Crystals of space group I4/mmm: minimum direct gaps

The table lists the minimum direct gaps of 12 crystals of space group I4/mmm, calculated with LAK in VASP. All structures were relaxed with r2SCAN before these calculations. Mean atomic masses are given for reference and follow from the formulae.

```
crystal     mean atomic mass (u)  minimum direct gap (eV)
Li2CN2                     10.78                     3.75
Ta2O5                      63.13                     2.33
Ba3NiO4                    66.83                     2.38
MgC2                       16.11                     4.07
Ba2HgH6                    53.48                     2.06
SrC2                       37.21                     2.91
Nb2O5                      37.97                     1.59
CaC2                       21.37                     2.89
Ba3In2O6                   67.06                     2.11
BaC2                       53.78                     2.68
Cd4CCl4                    67.05                     1.57
Li2Ta2CdO7                 50.02                     3.13
```

Where the minimum direct gap is larger, the mean atomic mass is mostly lower. For Ba3NiO4 and Nb2O5 the order is different: Ba3NiO4 has the larger minimum direct gap (2.38 eV versus 1.59 eV), while its mean atomic mass (66.83 u) is higher than that of Nb2O5 (37.97 u).